Below are calculated values of the maximum gap near the Fermi level, defect formation energy and outward shift of the neighbours for 8 point defects in crystals that contain yttrium. The method is PBE, and the program is Quantum ESPRESSO.

| crystal | crystal structure | defect | max. gap near the Fermi level (eV) | defect formation energy (eV) | mean outward shift of neighbours (Å) |
|---|---|---|---|---|---|
| Y2MgTe4 | P-6m2 | Y-on-Mg antisite, cell of 28 atoms | 1.047 | -0.6 | 0.1 |
| Y3Sc4InN8 | Pm | Y-on-Sc antisite (site 3 of 4), cell of 32 atoms | 0.501 | 0.4 | 0.1 |
| YTaO4 | P2/c | Ta vacancy, cell of 23 atoms | 2.934 | 17.0 | 0.2 |
| Y3C2I | P-3m1 | C vacancy, cell of 23 atoms | 0.242 | 1.2 | 0.1 |
| La3YO6 | P3m1 | O vacancy (site 2 of 6), cell of 29 atoms | 3.010 | 6.2 | 0.1 |
| Y2SeO2 | P-3m1 | O vacancy, cell of 29 atoms | 1.174 | 6.2 | 0.1 |
| LaYO3 | P3m1 | O vacancy (4-fold site), cell of 29 atoms | 3.005 | 6.5 | 0.0 |
| YSc6InN8 | Cmmm | In-on-Sc antisite (site 2 of 3), cell of 32 atoms | 0.652 | 4.7 | 0.1 |

The table shows a link between the two properties. A larger maximum gap near the Fermi level mostly comes with a higher defect formation energy. The tendency fails for the Y-on-Mg antisite in Y2MgTe4 and the C vacancy in Y3C2I. Of the two, the Y-on-Mg antisite in Y2MgTe4 has the larger maximum gap near the Fermi level, with 1.047 eV against 0.242 eV. But the defect formation energy of the Y-on-Mg antisite in Y2MgTe4 is lower: -0.6 eV against 1.2 eV. The 4 crystals that contain oxygen have a mean maximum gap near the Fermi level of 2.531 eV. For the others, the mean is 0.611 eV. The maximum gap near the Fermi level ranges from 0.242 eV for the C vacancy in Y3C2I to 3.010 eV for the O vacancy in La3YO6.

Each defect is neutral. Its energy is given for atoms exchanged with the pure elements.